Crystals that contain lead compared by minimum direct gaps

FLEUR calculations with PW91 give the minimum direct gaps of the 8 crystals that contain lead listed here. Before these calculations, each structure was relaxed with r2SCAN. Mean atomic masses are taken from the formulas rather than computed.

```
crystal     structure  mean atomic mass (u)  minimum direct gap (eV)
LaTiAlPbO6      F-43m                    52                    2.733
ZrTiPb2O6       Fm-3m                    65                    2.526
ZrHfPb2O6         R3m                    78                    3.086
PbF2             Pnma                    82                    4.563
HfPbSO2        P4/mmm                    90                    1.502
Hf2Pb3O7       I4/mmm                    91                    2.114
BePb2SeS2        P3m1                    94                    1.279
MgPbTeSe         P3m1                   110                    1.913
```

The minimum direct gap ranges from 1.279 eV for BePb2SeS2 to 4.563 eV for PbF2. A higher mean atomic mass tends to go with a smaller minimum direct gap. The trend does not hold for PbF2 and LaTiAlPbO6: with a higher mean atomic mass (82 u against 52 u), PbF2 has a larger minimum direct gap (4.563 eV against 2.733 eV).